This section reports calculated density of states near the Fermi level, mean nearest-neighbour distance and minimum optical phonon frequency for 11 crystals that contain aluminium. All values come from r2SCAN calculations carried out in the unnamed code.

```
crystal            DOS within 0.2 eV of the Fermi level (states/eV per atom)  mean nearest-neighbour distance (Å)  min. optical phonon at Γ (cm⁻¹)
AlGaBi2 (P3m1)                                                           0.0                               2.7506                               30
AlAs (NiAs type)                                                         0.2                               2.6252                              163
Al3CoAg (P3m1)                                                           0.2                               2.4748                              148
Al3Hg (P-6m2)                                                            0.3                               2.8464                               35
NbAl6W (P4/mmm)                                                          0.4                               2.6998                              126
AlNiAg2 (F-43m)                                                          0.4                               2.6740                              136
AlCoAg (I4mm)                                                            0.4                               2.4934                              135
TiAlIr (I4mm)                                                            0.7                               2.6208                              182
Al3Co2 (P-3m1)                                                           0.8                               2.4009                              207
MnAlFe2 (Heusler)                                                        0.9                               2.5271                              158
Th3Al2 (P4/mbm)                                                          1.1                               3.0341                               47
```

The mean nearest-neighbour distance ranges from 2.4009 Å for Al3Co2 up to 3.0341 Å for Th3Al2. As a rule, though not without exceptions, the crystals with a higher minimum optical phonon frequency are those with a smaller mean nearest-neighbour distance.

One departure from the trend involves AlAs and AlCoAg. The minimum optical phonon frequency is 163 cm⁻¹ for AlAs and 135 cm⁻¹ for AlCoAg, whereas the mean nearest-neighbour distance is 2.6252 Å and 2.4934 Å respectively, so the mean nearest-neighbour distance of AlAs is larger despite its higher minimum optical phonon frequency. The comparison of TiAlIr with Al3CoAg gives a further counter-example. The minimum optical phonon frequency of TiAlIr is higher (182 cm⁻¹ versus 148 cm⁻¹), yet its mean nearest-neighbour distance is larger, at 2.6208 Å as opposed to 2.4748 Å.